# Computed distance to the site's neighbours and change in volume per atom for a set of point defects in crystals that contain molybdenum

The table below lists the distance to the site's neighbours and change in volume per atom of 6 point defects in crystals that contain molybdenum, all calculated with optPBE-vdW in VASP.

| crystal | crystal structure | defect | mean distance to neighbours (Å) | change in volume (%) |
|---|---|---|---|---|
| MoP | WC type | Na-doped, cell of 36 atoms | 2.5696 | 1.355 |
| Mo4Se7S | R3m | N-doped, cell of 24 atoms | 2.0054 | -2.091 |
| Mo2C | Pbcn | B-doped, cell of 24 atoms | 2.1595 | 0.577 |
| MoN | P6_3/mmc | H-doped, cell of 32 atoms | 2.1776 | -0.315 |
| WMo2Te4Se2 | P-6m2 | V-doped, cell of 36 atoms | 2.5590 | -0.357 |
| Mo3Ge | Pm-3n | Sb-doped, cell of 32 atoms | 2.8472 | 1.278 |

Across the table, distances to the site's neighbours run from 2.0054 Å for N-doped Mo4Se7S to 2.8472 Å for Sb-doped Mo3Ge. In most rows, change in volume per atom and distance to the site's neighbours move together: a larger change in volume per atom usually comes with a larger distance to the site's neighbours. B-doped Mo2C and V-doped WMo2Te4Se2 do not fit the pattern. The change in volume per atom of B-doped Mo2C, 0.577 %, is larger than that of V-doped WMo2Te4Se2, -0.357 %, but its distance to the site's neighbours is smaller: 2.1595 Å versus 2.5590 Å.